**Table of mean nearest-neighbour distance, density and formation energy: crystals of space group P3m1**

Below are 15 crystals of space group P3m1. Their mean nearest-neighbour distance, density and formation energy come from rev-vdW-DF2 calculations run in CP2K. The mean atomic mass is not a calculated result. It follows directly from the formula.

```
crystal      mean nearest-neighbour distance (Å)  mean atomic mass (u)  density (g/cm³)  formation energy (eV/atom)
Ge2Sn5C5                                    2.36                  66.6             6.30                       1.248
Nb4Ge3Pb4C5                                 2.35                  92.4             7.48                       0.786
Si3Ge4C                                     2.27                  48.3             4.11                       0.370
Si4GeSn2C5                                  2.00                  40.2             4.71                       0.224
WSnTe4                                      2.91                 135.5             7.53                       0.159
Hg6TeSe2S3                                  2.64                 132.1             7.39                      -0.151
NbBiBr                                      2.81                 127.3             8.21                      -0.309
GaGe2SbSe5                                  2.76                  81.3             5.60                      -0.319
HfPt3Te4Se4                                 2.63                 132.5             8.75                      -0.461
Ta2Se3S                                     2.57                 105.1             8.13                      -0.912
HfTiTe2Se2                                  2.70                 106.6             6.67                      -1.087
Ti4Se7S                                     2.54                  64.7             4.97                      -1.205
ZrHfTiSe6                                   2.65                  87.9             6.06                      -1.318
Hf2Se3S                                     2.63                 104.3             7.21                      -1.515
HfSeS                                       2.59                  96.5             6.80                      -1.599
```

- On the whole, the mean atomic mass rises with the mean nearest-neighbour distance: where the mean nearest-neighbour distance is larger, the mean atomic mass tends to be higher too.
- Compare GaGe2SbSe5 and Ta2Se3S: the mean nearest-neighbour distance is 2.76 Å for GaGe2SbSe5 and 2.57 Å for Ta2Se3S, while the mean atomic mass is 81.3 u and 105.1 u. So here the larger mean nearest-neighbour distance goes with the lower mean atomic mass.
- HfTiTe2Se2 and HfPt3Te4Se4 also go against the trend. HfTiTe2Se2 has the larger mean nearest-neighbour distance (2.70 Å against 2.63 Å), yet its mean atomic mass is lower (106.6 u against 132.5 u).
- The mean nearest-neighbour distance is largest for WSnTe4 (2.91 Å) and smallest for Si4GeSn2C5 (2.00 Å).
- A similar mean nearest-neighbour distance does not mean a similar mean atomic mass: HfPt3Te4Se4 and ZrHfTiSe6 have mean nearest-neighbour distances of 2.63 Å and 2.65 Å but mean atomic masses of 132.5 u and 87.9 u.